Here we turn to 9 crystals of space group I-4m2. Their mean nearest-neighbour distance and minimum direct gap, as listed in the table, come from calculations with mBEEF performed in VASP. The mean atomic mass is not a calculated result. It follows directly from the chemical formula.

```
crystal    mean atomic mass (u)  mean nearest-neighbour distance (Å)  minimum direct gap (eV)
Mg2Cd3Te5                 102.4                               2.8160                    1.846
Al2GaSb3                   81.5                               2.6702                    1.065
Mg2Cd3Se5                  78.1                               2.6123                    2.016
Al2GaAs3                   58.1                               2.4563                    1.814
Mg2Cd3S5                   54.6                               2.4927                    2.654
TiSnO4                     38.4                               1.9867                    3.167
Al2GaP3                    36.1                               2.3648                    2.332
TiGeO4                     30.7                               1.8934                    3.127
TiSiO4                     23.3                               1.7911                    2.855
```

Where the mean nearest-neighbour distance is larger, the mean atomic mass is usually higher too. A comparison of Mg2Cd3S5 with Al2GaAs3 runs the other way. With 2.4927 Å against 2.4563 Å, the mean nearest-neighbour distance of Mg2Cd3S5 is larger, while its mean atomic mass, 54.6 u against 58.1 u, is lower. Down the group, the mean nearest-neighbour distance climbs without interruption: Mg2Cd3S5 2.4927 Å, Mg2Cd3Se5 2.6123 Å, Mg2Cd3Te5 2.8160 Å.